### Calculated outward shift of the neighbours and maximum shift of a host atom of point defects in crystals that contain palladium

The outward shift of the neighbours and maximum shift of a host atom of 10 point defects in crystals that contain palladium were calculated with LAMMPS 22 Jul 2025 at the MEAM level and are collected in the table.

| crystal | crystal structure | defect | mean outward shift of neighbours (Å) | max. shift of a host atom (Å) |
|---|---|---|---|---|
| CuPd | CsCl type | Pd-on-Cu antisite, cell of 32 atoms | 0.09 | 0.09 |
| CoPd3 | Cu3Au type | Pd-on-Co antisite, cell of 32 atoms | 0.04 | 0.04 |
| Ni2Pd | CdI2 type | Ni vacancy, cell of 26 atoms | 0.01 | 0.04 |
| Ni3Pd2 | I4/mmm | Ni vacancy (next to 4 Ni and 8 Pd), cell of 24 atoms | 0.00 | 0.05 |
| Cu3Pd | P4/mmm | Pd vacancy, −2% biaxial strain in the (001) plane, cell of 31 atoms | 0.00 | 0.04 |
| Pd4Mo | R-3m | Pd-on-Mo antisite, cell of 35 atoms | 0.00 | 0.01 |
| Cu7Pd | Pmmm | Cu-on-Pd antisite, cell of 32 atoms | -0.01 | 0.06 |
| Pd | P6_3/mmc | Pd vacancy (site 1 of 2), +1% biaxial strain in the (0001) plane, cell of 35 atoms | -0.01 | 0.02 |
| Co2Pd | Immm | Pd vacancy, cell of 26 atoms | -0.03 | 0.05 |
| Y3Pd4 | R-3 | Pd vacancy (site 1 of 3), cell of 27 atoms | -0.06 | 0.17 |

The Pd-on-Cu antisite in CuPd has the largest outward shift of the neighbours in the table (0.09 Å), and the Pd vacancy in Y3Pd4 the smallest outward shift of the neighbours (-0.06 Å). The outward shift of the neighbours and the maximum shift of a host atom do not appear to be related here in any clear way.